We begin with a table of 12 crystals of three elements and their Young's modulus and volume per atom. The values come from calculations with LDA, carried out in CP2K.

\begin{tabular}{lrrr}
\hline
crystal & structure & Young's modulus (GPa) & volume per atom (Å³) \\
\hline
Si5Ge2C & P-42m & 179 & 17.2 \\
Si6SnC & Pm & 168 & 18.3 \\
Al4AsP3 & Pm-3m & 125 & 16.2 \\
Ga4As3P & P-43m & 120 & 21.6 \\
Al3SbAs2 & P3m1 & 97 & 24.3 \\
MgSiP2 & I-42d & 93 & 20.4 \\
Al4Sb3As & R3m & 86 & 26.8 \\
AlGa7Sb8 & Pmm2 & 85 & 27.9 \\
GaInS3 & R32 & 80 & 19.6 \\
Ga3InTe4 & P3m1 & 40 & 30.5 \\
In2IBr & Amm2 & 29 & 31.5 \\
CdPbI4 & P3m1 & 22 & 36.5 \\
\hline
\end{tabular}

The volume per atom and the Young's modulus tend to move in opposite directions: where the volume per atom is larger, the Young's modulus is mostly lower. We should not read too much into this tendency. For Al3SbAs2 the volume per atom is 24.3 Å³ and for GaInS3 it is 19.6 Å³, so Al3SbAs2 has the larger volume per atom. Its Young's modulus, however, is higher, at 97 GPa against 80 GPa. Among the crystals, 3 contain silicon. Their mean volume per atom is 18.6 Å³, against 26.1 Å³ for the other crystals.